# Comparing surface energy and mean nearest-neighbour distance among films with (111) faces

In this example we consider 7 films with (111) faces. For each of them the surface energy and mean nearest-neighbour distance were calculated at the PBEsol level using Quantum ESPRESSO, and the results are collected in the following table.

```
crystal,crystal structure,film,surface energy (J/m²),mean nearest-neighbour distance (Å)
K2MoCl6(111),Fm-3m,11.2 Å,0.07,2.576
SrF2(111),fluorite,13.2 Å,0.38,2.475
YSn3(111),Cu3Au type,5.4 Å,0.64,3.202
TiCo3(111),Cu3Au type,6.1 Å,2.64,2.476
Mo(111),bcc,4.5 Å,3.32,2.447
Cr(111),bcc,7.3 Å,3.94,2.288
W(111),bcc,6.4 Å,4.05,2.619
```

If we compare mean nearest-neighbour distance and surface energy, no consistent pattern emerges in this set. For SrF2(111) the mean nearest-neighbour distance is 2.475 Å and for Mo(111) it is 2.447 Å, almost the same value. The surface energy, on the other hand, is 0.38 J/m² for SrF2(111) and 3.32 J/m² for Mo(111).